Calculated maximum shift of a host atom, density of states near the Fermi level and defect formation energy for 9 point defects in crystals that contain tin (r2SCAN, the unnamed code).

```
crystal   crystal structure                                                       defect  max. shift of a host atom (Å)  DOS within 0.4 eV of the Fermi level (states/eV per atom)  defect formation energy (eV)
Si3Sn                  R-3m                            Sn interstitial, cell of 33 atoms                            2.3                                                      0.132                           3.7
SiGe6Sn                P3m1                            Ge interstitial, cell of 33 atoms                            1.9                                                      0.124                           3.2
SiGe3Sn2               P3m1                            Ge interstitial, cell of 25 atoms                            1.6                                                      0.145                           3.0
Ge2Sn3C                P3m1                            Ge interstitial, cell of 25 atoms                            0.8                                                      0.237                           1.9
Sn4S5                  I4/m                    S vacancy (5-fold site), cell of 35 atoms                            0.6                                                      0.107                           0.5
Ge3Sn                  Fmm2  Sn-on-Ge antisite (next to 2 Ge and 2 Sn), cell of 32 atoms                            0.2                                                      0.067                           0.4
Sn4As3                 R-3m                   Sn vacancy (6-fold site), cell of 27 atoms                            0.1                                                      0.328                           0.6
CoCuSn2               P-3m1                          Cu-on-Co antisite, cell of 36 atoms                            0.1                                                      0.551                          −0.3
SiGe2Sn              Pmn2_1                          Ge-on-Si antisite, cell of 32 atoms                            0.0                                                      0.027                          −0.1
```

The highest defect formation energy in the table is that of the Sn interstitial in Si3Sn (3.7 eV), the lowest that of the Cu-on-Co antisite in CoCuSn2 (−0.3 eV). Where the maximum shift of a host atom is larger, the defect formation energy tends to be higher as well. The Sn-on-Ge antisite in Ge3Sn goes against this: its maximum shift of a host atom is larger than that of the Sn vacancy in Sn4As3 (0.2 Å against 0.1 Å), yet its defect formation energy of 0.4 eV is lower than the 0.6 eV of the Sn vacancy in Sn4As3. The defect energies are for neutral defects, with atoms exchanged with the pure elements.